This table contains calculated values of static permittivity, Young's modulus and Debye temperature for 15 crystals that contain magnesium. The calculations used PBE and were carried out in VASP.

```json
[
  {"crystal": "MgTe", "structure": "zinc blende", "static relative permittivity": 8.0, "Young's modulus (GPa)": 33.5, "elastic Debye temperature (K)": 189.83},
  {"crystal": "Y2Mg3As4", "structure": "P-43m", "static relative permittivity": 12.0, "Young's modulus (GPa)": 42.0, "elastic Debye temperature (K)": 229.84},
  {"crystal": "MgSe", "structure": "zinc blende", "static relative permittivity": 7.3, "Young's modulus (GPa)": 43.7, "elastic Debye temperature (K)": 252.30},
  {"crystal": "Mg3Se2S", "structure": "Imm2", "static relative permittivity": 7.1, "Young's modulus (GPa)": 46.7, "elastic Debye temperature (K)": 280.75},
  {"crystal": "MgZnCdS3", "structure": "P3m1", "static relative permittivity": 8.8, "Young's modulus (GPa)": 57.2, "elastic Debye temperature (K)": 286.09},
  {"crystal": "BaMgTi2O6", "structure": "Pmm2", "static relative permittivity": 16.1, "Young's modulus (GPa)": 69.6, "elastic Debye temperature (K)": 373.12},
  {"crystal": "K2MgZnF6", "structure": "Fm-3m", "static relative permittivity": 8.2, "Young's modulus (GPa)": 92.8, "elastic Debye temperature (K)": 451.88},
  {"crystal": "RbMgF3", "structure": "cubic perovskite", "static relative permittivity": 6.5, "Young's modulus (GPa)": 101.9, "elastic Debye temperature (K)": 442.26},
  {"crystal": "MgTi2GeO6", "structure": "R3", "static relative permittivity": 115.1, "Young's modulus (GPa)": 106.4, "elastic Debye temperature (K)": 451.73},
  {"crystal": "MgGeSn2O6", "structure": "R3", "static relative permittivity": 25.4, "Young's modulus (GPa)": 124.4, "elastic Debye temperature (K)": 412.57},
  {"crystal": "Mg2GeO4", "structure": "P-3m1", "static relative permittivity": 9.0, "Young's modulus (GPa)": 149.8, "elastic Debye temperature (K)": 575.93},
  {"crystal": "Mg2ZrO4", "structure": "spinel", "static relative permittivity": 10.1, "Young's modulus (GPa)": 163.0, "elastic Debye temperature (K)": 569.93},
  {"crystal": "MgHf2ZnO6", "structure": "R3", "static relative permittivity": 24.3, "Young's modulus (GPa)": 214.5, "elastic Debye temperature (K)": 481.98},
  {"crystal": "Mg4ZnO5", "structure": "C2/m", "static relative permittivity": 13.2, "Young's modulus (GPa)": 255.3, "elastic Debye temperature (K)": 774.26},
  {"crystal": "MgSiO3", "structure": "R32", "static relative permittivity": 11.1, "Young's modulus (GPa)": 303.1, "elastic Debye temperature (K)": 907.44}
]
```

Young's modulus ranges from 33.5 GPa for MgTe to 303.1 GPa for MgSiO3. Crystals with a higher Debye temperature mostly have a higher Young's modulus as well. K2MgZnF6 and MgGeSn2O6 deviate from this tendency. K2MgZnF6 has the higher Debye temperature of the two (451.88 K against 412.57 K), yet its Young's modulus is lower than that of MgGeSn2O6 (92.8 GPa against 124.4 GPa). Mean Young's modulus: 173.3 GPa for the 8 crystals that contain oxygen, 59.7 GPa for the remaining crystals.